For 17 crystals of space group I-4m2 that contain lead, the mean nearest-neighbour distance, density of states near the Fermi level and density were calculated with PBEsol using VASP. The results are given below. Unlike the other columns, the mean atomic mass follows directly from the formula.

\begin{tabular}{lrrrr}
\hline
crystal & mean nearest-neighbour distance (Å) & DOS within 0.2 eV of the Fermi level (states/eV per atom) & mean atomic mass (u) & density (g/cm³) \\
\hline
GePb2 & 2.7998 & 0.270 & 162.34 & 7.7 \\
SnPb4Se5 & 2.8895 & 0.235 & 134.24 & 7.2 \\
Ge2Pb3C & 2.5476 & 0.312 & 129.81 & 8.0 \\
Ge3Pb5C2 & 2.5292 & 0.172 & 127.79 & 8.2 \\
Ge3SnPb2 & 2.6973 & 0.135 & 125.17 & 6.8 \\
Ge5Sn2Pb3 & 2.6901 & 0.138 & 122.22 & 6.7 \\
GePb3C2 & 2.3953 & 0.249 & 119.71 & 8.8 \\
SiPb & 2.8606 & 0.464 & 117.64 & 8.3 \\
Ge2SnPb2C & 2.5069 & 0.290 & 115.06 & 7.4 \\
Au2PdPbO4 & 2.1675 & 0.360 & 96.44 & 11.6 \\
Ge5Pb & 2.5204 & 0.099 & 95.06 & 6.2 \\
Si3Ge5Pb2 & 2.4839 & 0.101 & 86.18 & 5.8 \\
Si7Pb3 & 2.5149 & 0.323 & 81.82 & 5.4 \\
Ag2PdPbO4 & 2.1764 & 0.435 & 74.17 & 9.2 \\
K2PdPbO4 & 2.1729 & 0.236 & 56.98 & 6.4 \\
Si4Ge2PbC3 & 2.0778 & 0.121 & 50.08 & 5.3 \\
Li2PdPbO4 & 2.1550 & 0.209 & 48.94 & 7.4 \\
\hline
\end{tabular}

Crystals with a higher density of states near the Fermi level tend to have a higher density. The tendency does not hold for Si7Pb3 and Ge3Pb5C2. The density of states near the Fermi level of Si7Pb3 is higher, 0.323 states/eV per atom against 0.172 states/eV per atom, but its density, 5.4 g/cm³, is lower than that of Ge3Pb5C2, 8.2 g/cm³. For the 4 crystals that contain silicon, the mean density is 6.2 g/cm³. For the remaining crystals it is 7.8 g/cm³.